The refractive index and density given here for 13 crystals of four elements are calculated values (PBE, VASP). Whether each of these crystals can be made is not determined by these calculations, and some are known only on paper.

```
crystal             long-wavelength refractive index  density (g/cm³)
ZrHfGe2O6 (P4/mmm)                             2.890             6.09
CdHSCl (P6_3mc)                                1.935             3.36
LaYAl2O6 (P-3m1)                               1.985             4.88
Na3LiC2O6 (Cm)                                 1.514             2.24
CaHfAl2O6 (R32)                                2.081             6.08
Sc2TaNbO8 (P2)                                 2.290             5.70
CaLiInF6 (P-31c)                               1.480             3.66
Y2HfTiO7 (Cm)                                  1.960             4.95
ScAlCu2O4 (P-3m1)                              2.390             4.67
ZrHfPb2O6 (Cm)                                 2.412             8.73
Hf2TiSiO8 (I-4m2)                              2.111             6.66
KLaSn2O6 (Pmm2)                                2.175             6.12
K2AgSbCl6 (Fm-3m)                              2.062             2.83
```

ZrHfGe2O6 has the highest refractive index of all entries, 2.890, while CaLiInF6 has the lowest refractive index, 1.480. Crystals with a higher density tend to have a higher refractive index, although not without exception. One deviation concerns CaHfAl2O6 and ScAlCu2O4: with 6.08 g/cm³ against 4.67 g/cm³, CaHfAl2O6 has the higher density, yet its refractive index, 2.081, is lower than the 2.390 of ScAlCu2O4. ZrHfGe2O6 and CaHfAl2O6 have nearly the same density (6.09 g/cm³ and 6.08 g/cm³) but clearly different values of refractive index (2.890 and 2.081).